**Calculated static permittivity, mean nearest-neighbour distance and shear modulus for crystals of four elements**

Each row of the table is one of 10 crystals of four elements, and the columns give the static permittivity, mean nearest-neighbour distance and shear modulus. All values come from calculations with PBE, run in the unnamed code.

| crystal | structure | static relative permittivity | mean nearest-neighbour distance (Å) | shear modulus (GPa) |
|---|---|---|---|---|
| Zn4SiGe3N8 | P1 | 10 | 1.8731 | 77.52 |
| Al3GaIn2N6 | P1 | 11 | 1.9558 | 91.77 |
| CsRb3K2Br6 | Cmmm | 11 | 3.5524 | 6.12 |
| Si2GeSn3C6 | Cm | 13 | 1.9751 | 110.83 |
| K2Li2GeSe4 | Fddd | 14 | 2.6432 | 9.72 |
| Mg2ZrTiS6 | R3 | 36 | 2.4769 | 31.53 |
| YScAlN3 | P3m1 | 45 | 2.2294 | 109.57 |
| Sc4AlGaN6 | C2 | 51 | 2.1640 | 127.41 |
| Sc4Al3InN8 | C2/m | 56 | 2.1285 | 137.00 |
| ScAlGaN3 | C2/c | 61 | 2.0833 | 133.60 |

There is a tendency, with some exceptions, for the static permittivity to be higher in crystals where the shear modulus is higher. Not every pair follows the trend. Al3GaIn2N6, whose shear modulus is higher than that of K2Li2GeSe4 (91.77 GPa versus 9.72 GPa), has a static permittivity of 11, which is lower than the 14 found for K2Li2GeSe4. Sc4Al3InN8 has the highest shear modulus in this set, 137.00 GPa, while CsRb3K2Br6 has the lowest, 6.12 GPa. With a shear modulus of 110.83 GPa for Si2GeSn3C6 and 109.57 GPa for YScAlN3, the two are close in this respect. Their static permittivity, however, differs clearly, at 13 against 45.